# Calculated band gaps for a set of crystals of space group R3m

Calculations with the unnamed plane-wave code at the r2SCAN level supply the band gaps of the 6 crystals of space group R3m assembled in the table. The geometries entering these calculations stem from an earlier relaxation with PBEsol. The mean atomic mass given in the table is not a calculated result but follows directly from the chemical formula.

| crystal | band gap (eV) | mean atomic mass (u) |
|---|---|---|
| SrZnGaPt | 0.0 | 104 |
| TaNb3Co8 | 0.0 | 78 |
| HfGeN2 | 0.7 | 70 |
| Mg2Zn3Se5 | 2.2 | 64 |
| Mg2Zn3S5 | 3.0 | 41 |
| Mg2Zn3O5 | 1.8 | 32 |

In the sequence Mg2Zn3O5 1.8 eV, Mg2Zn3S5 3.0 eV, Mg2Zn3Se5 2.2 eV, which differs only in one element taken from successive rows of a group, the band gap goes up at some steps and down at others. In most of these crystals a larger band gap is matched by a lower mean atomic mass, although this holds as a tendency rather than a rule. A counterexample is provided by Mg2Zn3Se5, whose band gap is larger than that of Mg2Zn3O5 (2.2 eV against 1.8 eV) while its mean atomic mass is higher (64 u against 32 u). Those 3 crystals in the table that contain magnesium show a mean band gap of 2.3 eV, the rest one of 0.2 eV.